## Point defects in crystals that contain aluminium: outward shift of the neighbours, maximum shift of a host atom and defect formation energy

Each row of the table is one of 7 point defects in crystals that contain aluminium. The columns give the outward shift of the neighbours, maximum shift of a host atom and defect formation energy. All entries were obtained with MACE-MPA-0 in MACE.

```
crystal      crystal structure                                               defect  mean outward shift of neighbours (Å)  max. shift of a host atom (Å)  defect formation energy (eV)
GaAlN2                    R-3m                  Al-on-Ga antisite, cell of 28 atoms                                -0.036                          0.037                        -2.488
Al2Co                CdI2 type                         Co vacancy, cell of 26 atoms                                -0.086                          0.097                         0.576
TiNbAl5Cu               P4/mmm                         Cu vacancy, cell of 31 atoms                                -0.003                          0.043                         1.348
AlInP2                     R3m  P vacancy (next to 1 Al and 3 In), cell of 27 atoms                                -0.323                          0.483                         1.866
YSc3AlInAs6               Pmm2           As vacancy (site 5 of 6), cell of 23 atoms                                 0.137                          0.228                         1.939
AlFeCo2                Heusler                         Fe vacancy, cell of 31 atoms                                 0.004                          0.023                         1.954
AlIn2N3                 Cmc2_1           N vacancy (next to 2 Al), cell of 23 atoms                                 0.250                          0.371                         2.651
```

Where the defect formation energy is higher, the outward shift of the neighbours is mostly larger too. Compare the P vacancy in AlInP2 with the Al-on-Ga antisite in GaAlN2. The P vacancy in AlInP2 has the higher defect formation energy of the two, 1.866 eV against -2.488 eV. Its outward shift of the neighbours is still smaller, -0.323 Å against -0.036 Å. This pair is an exception. The largest outward shift of the neighbours in the table belongs to the N vacancy in AlIn2N3, with 0.250 Å. The smallest belongs to the P vacancy in AlInP2, with -0.323 Å.

All defects are taken as neutral. Atoms are exchanged with the pure elements.